For 13 crystals of three elements, the mean nearest-neighbour distance, formation energy and density were computed at the PBE level with GPAW. The values are given in the table. Values of the mean atomic mass were taken from the formula of each crystal rather than from the calculations.

| crystal | structure | mean nearest-neighbour distance (Å) | mean atomic mass (u) | formation energy (eV/atom) | density (g/cm³) |
|---|---|---|---|---|---|
| ZrSi7C8 | Pm | 1.9111 | 24 | -0.13 | 3.5 |
| Si5Ge3C4 | P3m1 | 2.0100 | 34 | 0.76 | 3.8 |
| In2AgS4 | I4/mmm | 2.4123 | 67 | 0.08 | 4.7 |
| YGaN2 | P3m1 | 2.0590 | 47 | -0.80 | 5.1 |
| CoCuSi2 | Pmc2_1 | 2.3056 | 45 | -0.23 | 5.8 |
| Sn4SbAs3 | Pm-3m | 2.9544 | 103 | -0.01 | 6.6 |
| Nb8AsP7 | C2 | 2.5369 | 65 | -1.00 | 6.6 |
| YMn6Ge6 | P6/mmm | 2.5487 | 66 | -0.32 | 7.5 |
| HgAsSe2 | R-3m | 2.8224 | 108 | -0.04 | 7.6 |
| FeCoNi | Pmm2 | 2.4723 | 58 | 0.02 | 8.6 |
| MnAuSb | I-4m2 | 2.7889 | 125 | 0.05 | 9.3 |
| TaCrC2 | R-3m | 2.1414 | 64 | -0.25 | 10.6 |
| CePt2Si2 | P4/nmm | 2.6055 | 117 | -1.06 | 10.9 |

In general, a higher mean atomic mass went together with a higher density, although not in every case. The comparison of In2AgS4 with FeCoNi ran counter to this: a mean atomic mass of 67 u against 58 u came with a density of 4.7 g/cm³ against 8.6 g/cm³, so the density of In2AgS4 was lower. In2AgS4 had heavier atoms than FeCoNi but was nevertheless less dense. The reason was the volume per atom, which was 23.547 Å³ for In2AgS4 and 11.216 Å³ for FeCoNi. Density being mean atomic mass over volume per atom, the larger volume outweighed the heavier atoms. A further exception was found for Sn4SbAs3 and TaCrC2: Sn4SbAs3 had the higher mean atomic mass (103 u against 64 u), yet its density of 6.6 g/cm³ was lower than the 10.6 g/cm³ of TaCrC2. The lower density of Sn4SbAs3 compared with TaCrC2, despite its heavier atoms, followed from its larger volume per atom, 25.788 Å³ against 10.090 Å³. Density equals mean atomic mass over volume per atom, so the larger volume more than offset the heavier atoms. The highest density in the table was found for CePt2Si2, at 10.9 g/cm³, and the lowest for ZrSi7C8, at 3.5 g/cm³. PBE usually gives volumes slightly larger than measured, and therefore densities slightly too low.